# Band gaps across crystals that contain oxygen

The table lists the band gaps of 9 crystals that contain oxygen, calculated with PBE in Elk. Before these runs, PBEsol relaxes each crystal structure. We take the mean atomic mass from the formula. It is not a calculation result.

```
crystal           structure  mean atomic mass (u)  band gap (eV)
La2ScAlO6               R-3                  44.6           4.38
LaAlO3                 R-3c                  42.8           4.05
SiGeO4                 Cmmm                  27.5           3.08
HfTiGe2O6             Fm-3m                  46.8           1.74
SnO2               P4_2/mnm                  50.2           0.96
CdSnO2                 I4mm                  65.8           0.72
AgSbO3     cubic perovskite                  55.5           0.00
Ag2O              CdI2 type                  77.2           0.00
Sr2GaBiO6             Fm-3m                  55.0           0.00
```

The mean atomic mass and the band gap mostly move in opposite directions across the table. The trend fails for La2ScAlO6 against SiGeO4: La2ScAlO6 leads in mean atomic mass (44.6 u against 27.5 u), but its band gap is larger (4.38 eV against 3.08 eV). We see a further exception in CdSnO2 versus Sr2GaBiO6. The mean atomic mass of CdSnO2 is higher (65.8 u against 55.0 u for Sr2GaBiO6), and still the band gap of CdSnO2 is larger, at 0.72 eV against 0.00 eV.